## Calculated mean nearest-neighbour distance and effective electron mass of crystals of space group R3m

For 12 crystals of space group R3m, the mean nearest-neighbour distance and effective electron mass were calculated with LDA in the unnamed code and are given in the table. The mean atomic mass is not a calculated result. It follows from the formula.

| crystal | mean nearest-neighbour distance (Å) | mean atomic mass (u) | electron mass (mₑ) |
|---|---|---|---|
| ZnCd3Te3Se | 2.58 | 108.0 | 0.053 |
| Mg3Cd5Te6Se2 | 2.71 | 97.4 | 0.116 |
| Mg3Zn5Te6Se2 | 2.57 | 82.7 | 0.160 |
| WS2 | 2.39 | 82.7 | 0.498 |
| Ga2AsP | 2.36 | 61.3 | 0.122 |
| YInCdO4 | 2.16 | 54.3 | 0.205 |
| Y3GaInN5 | 2.31 | 52.1 | 0.425 |
| CsLiTaNbO6 | 2.00 | 51.0 | 0.836 |
| BaSrZr2O6 | 2.18 | 50.3 | 0.565 |
| Al5As3P2 | 2.39 | 42.2 | 0.313 |
| Sc3GaInN5 | 2.19 | 38.9 | 0.515 |
| Al5As2P3 | 2.37 | 37.8 | 0.315 |

Of all entries, CsLiTaNbO6 has the largest effective electron mass, at 0.836 mₑ, and ZnCd3Te3Se the smallest, at 0.053 mₑ. On the whole, as mean nearest-neighbour distance rises, effective electron mass falls, with some departures. The tendency fails for WS2 and YInCdO4. Although WS2 has the larger mean nearest-neighbour distance (2.39 Å against 2.16 Å), its effective electron mass is larger (0.498 mₑ against 0.205 mₑ). Averaged over the 3 crystals that contain selenium, the effective electron mass is 0.110 mₑ. For the remaining crystals it is 0.422 mₑ. YInCdO4 (mean nearest-neighbour distance 2.16 Å) and BaSrZr2O6 (mean nearest-neighbour distance 2.18 Å) are close in mean nearest-neighbour distance but differ clearly in effective electron mass, 0.205 mₑ against 0.565 mₑ. The list may include crystals that cannot be made. Such calculations do not decide this, and some entries exist only on paper.